Calculated density, mean nearest-neighbour distance and formation energy of crystals of three elements

Calculated values of density, mean nearest-neighbour distance and formation energy are tabulated for 10 crystals of three elements. The method is PBEsol and the program VASP. Unlike the other columns, the mean atomic mass comes directly from the formula.

| crystal | density (g/cm³) | mean atomic mass (u) | mean nearest-neighbour distance (Å) | formation energy (eV/atom) |
|---|---|---|---|---|
| ZrNi2Sb (P6_3/mmc) | 8.84 | 83 | 2.581 | -0.62 |
| Ni8PtRu3 (C2/m) | 11.56 | 81 | 2.504 | 0.14 |
| YTeO (Cmce) | 6.38 | 78 | 2.458 | -2.34 |
| CaHf4O8 (R-3m) | 7.66 | 68 | 2.129 | -3.20 |
| FeCo2Ge (Heusler) | 9.08 | 62 | 2.446 | -0.19 |
| ZnSiAs2 (P4/mmm) | 6.00 | 61 | 2.810 | 0.34 |
| Al5Cu3Ag2 (C2/m) | 6.01 | 54 | 2.490 | -0.14 |
| Si14GePb (P-42m) | 3.31 | 42 | 2.378 | 0.09 |
| CdTiO3 (cubic perovskite) | 6.11 | 42 | 2.079 | -2.17 |
| K2PtH4 (I4/mmm) | 3.69 | 40 | 1.982 | -0.42 |

Crystals with a higher density mostly have a higher mean atomic mass as well. The tendency does not hold for FeCo2Ge and YTeO. Although FeCo2Ge has the higher density of the two (9.08 g/cm³, 6.38 g/cm³), its mean atomic mass of 62 u is lower than the 78 u of YTeO.

Why is YTeO less dense than FeCo2Ge when its atoms are heavier? They take up more room, 20.157 Å³ per atom compared with 11.264 Å³. CdTiO3 and ZnSiAs2 are a further exception. CdTiO3 has the higher density (6.11 g/cm³ against 6.00 g/cm³), yet its mean atomic mass of 42 u is lower than that of ZnSiAs2, which is 61 u. The density ranges from 3.31 g/cm³ for Si14GePb to 11.56 g/cm³ for Ni8PtRu3.